The work function, surface energy and mean nearest-neighbour distance of 9 films with (100) faces are collected here. Each value is the result of a calculation with PBEsol in the unnamed plane-wave code.

| crystal | crystal structure | film | work function (eV) | surface energy (J/m²) | mean nearest-neighbour distance (Å) |
|---|---|---|---|---|---|
| Ta8Pt(100) | I4/mmm | 14.4 Å | 4.09 | 3.40 | 2.78 |
| ThGe2(100) | Cmmm | 8.0 Å | 4.02 | 1.24 | 2.75 |
| ScZnPd(100) | Cmcm | 4.3 Å | 4.06 | 1.58 | 2.61 |
| Sc2AlSi2(100) | P4/mbm | 9.8 Å | 3.56 | 1.66 | 2.54 |
| ReGe2(100) | C2/m | 16.0 Å | 4.71 | 1.83 | 2.52 |
| CoGe(100) | C2/m | 17.1 Å | 4.56 | 2.00 | 2.35 |
| SrYCoO4(100) | I4mm | 5.5 Å | 3.38 | 1.35 | 2.02 |
| CoB(100) | Pnma | 10.2 Å | 4.42 | 3.53 | 1.93 |
| YAl4N5(100) | C2/m | 4.3 Å | 5.05 | 3.25 | 1.86 |

There is a broad trend in the table. A larger work function tends to go with a higher surface energy, though not in every case. ReGe2(100) and Ta8Pt(100) go against this. Although ReGe2(100) has the larger work function of the two (4.71 eV and 4.09 eV), its surface energy of 1.83 J/m² is lower than the 3.40 J/m² of Ta8Pt(100).